# Computed lattice parameter a, density and density of states near the Fermi level in crystals with the Heusler structure

For 10 crystals with the Heusler structure, we collect here the lattice parameter a, density and density of states near the Fermi level as obtained from r2SCAN calculations carried out in VASP.

<table>
<tr><th>crystal</th><th>a (Å)</th><th>density (g/cm³)</th><th>DOS within 0.2 eV of the Fermi level (states/eV per atom)</th></tr>
<tr><td>ZnNi2C</td><td>5.4097</td><td>8.17</td><td>0.706</td></tr>
<tr><td>CdCo2Ge</td><td>5.9779</td><td>9.42</td><td>0.674</td></tr>
<tr><td>MgIr2Si</td><td>5.9809</td><td>13.56</td><td>0.319</td></tr>
<tr><td>LiGa2Rh</td><td>6.0076</td><td>7.64</td><td>0.349</td></tr>
<tr><td>TiZn2Pd</td><td>6.1273</td><td>8.23</td><td>0.478</td></tr>
<tr><td>MnGaPd2</td><td>6.1654</td><td>9.57</td><td>0.428</td></tr>
<tr><td>GaCuAu2</td><td>6.2667</td><td>14.23</td><td>0.266</td></tr>
<tr><td>InAuPd2</td><td>6.4489</td><td>12.99</td><td>0.363</td></tr>
<tr><td>Li2AgSn</td><td>6.4886</td><td>5.85</td><td>0.278</td></tr>
<tr><td>LiMg2Tl</td><td>6.8868</td><td>5.29</td><td>0.223</td></tr>
</table>

On the whole, the lattice parameter a is smaller where the density of states near the Fermi level is higher, although the trend is not strict. Not every pair follows this pattern. Although MnGaPd2 has a higher density of states near the Fermi level than MgIr2Si, 0.428 states/eV per atom versus 0.319 states/eV per atom, its lattice parameter a of 6.1654 Å is larger than that of MgIr2Si, which is 5.9809 Å.